Results for crystals of space group Cm that contain silicon: transverse speed of sound and Poisson's ratio

The table below holds the transverse speed of sound and Poisson's ratio of 18 crystals of space group Cm that contain silicon, obtained from PET-OMAD-S calculations performed in UPET.

```
crystal       transverse speed of sound (km/s)  Poisson's ratio
Si4SnC5                                   5.80           0.2017
Si4GeSnC6                                 5.55           0.2054
Zr3HfSi8                                  4.01           0.2070
ZrHf3Si8                                  3.52           0.2167
Si4GeSn2C5                                4.48           0.2311
Si4Ge2SnC3                                4.08           0.2503
Si7Ge3C4                                  4.49           0.2518
Si7GeC2                                   4.69           0.2538
Si4GeSn2PbC4                              2.30           0.2805
SiGe2Pb                                   2.07           0.2898
Si2SnC                                    3.13           0.2985
Si3GeSn3                                  2.39           0.3022
Si3GeSnPb3                                1.73           0.3199
ZrSi2Ge3                                  2.42           0.3259
WSiC2                                     3.17           0.3320
ZrSi5Ge5C                                 2.76           0.3355
Si2Ge2PbC                                 2.02           0.3520
PtW2Si3                                   2.38           0.3543
```

- The highest Poisson's ratio belongs to PtW2Si3 (0.3543), the lowest to Si4SnC5 (0.2017).
- A higher transverse speed of sound mostly goes with a lower Poisson's ratio.
- WSiC2 departs from this trend: its transverse speed of sound of 3.17 km/s exceeds the 2.30 km/s of Si4GeSn2PbC4, yet its Poisson's ratio of 0.3320 is higher than the 0.2805 of Si4GeSn2PbC4.